## Worked example on point defects in crystals that contain tellurium: defect formation energy and maximum atomic spin moment

The table below listed the defect formation energy and maximum atomic spin moment of 10 point defects in crystals that contain tellurium, all calculated with PBEsol in VASP.

| crystal | crystal structure | defect | defect formation energy (eV) | max. spin moment of an atom (μB) |
|---|---|---|---|---|
| ZnCoTe2 | P-4m2 | Te vacancy, +3% biaxial strain in the (001) plane, cell of 31 atoms | 3.3 | 1.62 |
| MnCdTe2 | Cm | Te vacancy (next to 3 Cd and 1 Mn), cell of 31 atoms | 2.3 | 4.17 |
| SrBi2Te4 | – | Bi vacancy, sheet, cell of 27 atoms | 2.3 | 0.35 |
| MgHgTeSe | R3m | Mg-on-Te antisite, cell of 28 atoms | 1.1 | 0.00 |
| ZnTe | I-4m2 | H interstitial, +1.6% biaxial strain in the (001) plane, cell of 33 atoms | 1.9 | 0.19 |
| CaMn2Te3 | P-3m1 | Ca vacancy, cell of 23 atoms | 2.6 | 4.16 |
| CrGeTe3 | – | Te-on-Cr antisite, sheet, cell of 30 atoms | 1.1 | 2.86 |
| MnBi2Te4 | – | Bi-on-Te antisite (next to 3 Mn), sheet, cell of 28 atoms | 1.0 | 4.16 |
| Mn3Te2Se | P-3m1 | Te-on-Se antisite, cell of 24 atoms | 0.7 | 3.93 |
| MnZnAl4Te8 | C2 | Al interstitial, cell of 29 atoms | 1.5 | 3.98 |

We found no clear connection between maximum atomic spin moment and defect formation energy among these crystals. Of all entries, the Te vacancy in ZnCoTe2 had the highest defect formation energy (3.3 eV) and the Te-on-Se antisite in Mn3Te2Se the lowest defect formation energy (0.7 eV).

The defects carried no charge. Their energies assumed that atoms were exchanged with the pure elements.